This table gives the density of states near the Fermi level and mean nearest-neighbour distance of 7 films with (11-20) faces as calculated with r2SCAN in VASP.

```json
[
  {"crystal": "Zr2Ti2C3N(11-20)", "crystal structure": "R-3m", "film": "4.7 Å", "DOS within 0.2 eV of the Fermi level (states/eV per atom)": 0.4, "mean nearest-neighbour distance (Å)": 2.15},
  {"crystal": "Ca2N(11-20)", "crystal structure": "R-3m", "film": "5.3 Å", "DOS within 0.2 eV of the Fermi level (states/eV per atom)": 0.6, "mean nearest-neighbour distance (Å)": 2.25},
  {"crystal": "NiCuSb2(11-20)", "crystal structure": "P-3m1", "film": "4.0 Å", "DOS within 0.2 eV of the Fermi level (states/eV per atom)": 0.5, "mean nearest-neighbour distance (Å)": 2.47},
  {"crystal": "CaSi2(11-20)", "crystal structure": "R-3m", "film": "3.8 Å", "DOS within 0.2 eV of the Fermi level (states/eV per atom)": 0.3, "mean nearest-neighbour distance (Å)": 2.47},
  {"crystal": "AlCu(11-20)", "crystal structure": "WC type", "film": "8.3 Å", "DOS within 0.2 eV of the Fermi level (states/eV per atom)": 0.3, "mean nearest-neighbour distance (Å)": 2.48},
  {"crystal": "Ag3Pd(11-20)", "crystal structure": "P-6m2", "film": "7.0 Å", "DOS within 0.2 eV of the Fermi level (states/eV per atom)": 0.4, "mean nearest-neighbour distance (Å)": 2.76},
  {"crystal": "MgZr(11-20)", "crystal structure": "R-3m", "film": "6.1 Å", "DOS within 0.2 eV of the Fermi level (states/eV per atom)": 1.2, "mean nearest-neighbour distance (Å)": 2.94}
]
```

The largest mean nearest-neighbour distance in this set belongs to MgZr(11-20) (2.94 Å) and the smallest to Zr2Ti2C3N(11-20) (2.15 Å). The mean nearest-neighbour distance and the density of states near the Fermi level show no clear relation in this table.